### A table of density of states near the Fermi level and defect formation energy for point defects in crystals that contain aluminium

Using PBE as implemented in GPAW, we computed the density of states near the Fermi level and defect formation energy of 13 point defects in crystals that contain aluminium, and the table shows them side by side.

```
crystal	crystal structure	defect	DOS within 0.4 eV of the Fermi level (states/eV per atom)	defect formation energy (eV)
SrAl2Si2	P-3m1	Al vacancy, cell of 29 atoms	0.285	2.44
AlCu	P-1	Al vacancy (next to 3 Al and 8 Cu), cell of 29 atoms	0.246	1.51
Al3NiCu2	P2/m	Cu-on-Ni antisite, cell of 24 atoms	0.228	1.18
YAlSi	Cmcm	Y-on-Al antisite, cell of 36 atoms	0.368	1.16
BaSrAl7Ge	P4mm	Al vacancy (site 4 of 5), cell of 29 atoms	0.364	1.11
NaAlSi	Cmme	Na vacancy, −1% biaxial strain in the (110) plane, cell of 23 atoms	0.191	0.98
Al4CuRh	I422	Al-on-Cu antisite, cell of 24 atoms	0.426	0.49
Be4AlCu	Imm2	Be vacancy (12-fold site), −4.5% biaxial strain in the (110) plane, cell of 35 atoms	0.186	0.24
AlInTe2	R-3m	In-on-Al antisite, cell of 28 atoms	0.263	0.18
Al3Cu2	P-3m1	Cu vacancy, cell of 29 atoms	0.298	0.18
LaY3Al8	P-4m2	La-on-Y antisite (next to 12 Al, 2 La and 2 Y), cell of 24 atoms	0.523	0.11
AlGeAsSe	P4/mmm	Ge vacancy, cell of 31 atoms	0.247	0.00
TaNbAl6	P4/mmm	Nb-on-Ta antisite, cell of 32 atoms	0.167	-0.43
```

Of all the crystals listed, the La-on-Y antisite in LaY3Al8 has the highest density of states near the Fermi level (0.523 states/eV per atom) and the Nb-on-Ta antisite in TaNbAl6 the lowest density of states near the Fermi level (0.167 states/eV per atom). No clear link between defect formation energy and density of states near the Fermi level emerges from these rows.

All defects here carry no charge. Their energies assume that atoms are exchanged with the pure elements.